Below are calculated volumes per atom for 13 crystals of space group Ama2. The values come from PET-OMat-S calculations run in UPET 0.3.1. The column for mean atomic mass is derived from the formula alone.

| crystal | mean atomic mass (u) | volume per atom (Å³) |
|---|---|---|
| NbV2Ga | 66 | 15.074 |
| MnFeNiPd | 69 | 13.110 |
| NbV2Al | 55 | 15.210 |
| KNbCu2Se4 | 72 | 26.814 |
| TaW3 | 183 | 16.933 |
| ScAl2InN4 | 34 | 12.859 |
| HfMnZn | 100 | 15.147 |
| TaW | 182 | 17.490 |
| NbV2In | 77 | 16.742 |
| Ti2NiSn | 68 | 16.530 |
| Al2GaBN4 | 24 | 9.587 |
| Mn2RuGe | 71 | 12.779 |
| WMo | 140 | 16.231 |

Where the mean atomic mass is higher, the volume per atom is usually larger too. The trend does not hold for Mn2RuGe compared with NbV2Al. With a mean atomic mass of 71 u against 55 u, Mn2RuGe still has the smaller volume per atom, 12.779 Å³ against 15.210 Å³.

In the table, Al2GaBN4 has the smallest volume per atom, 9.587 Å³, and KNbCu2Se4 the largest, 26.814 Å³. Averaged over the 3 crystals that contain aluminium, the volume per atom is 12.552 Å³, against 16.685 Å³ for the rest.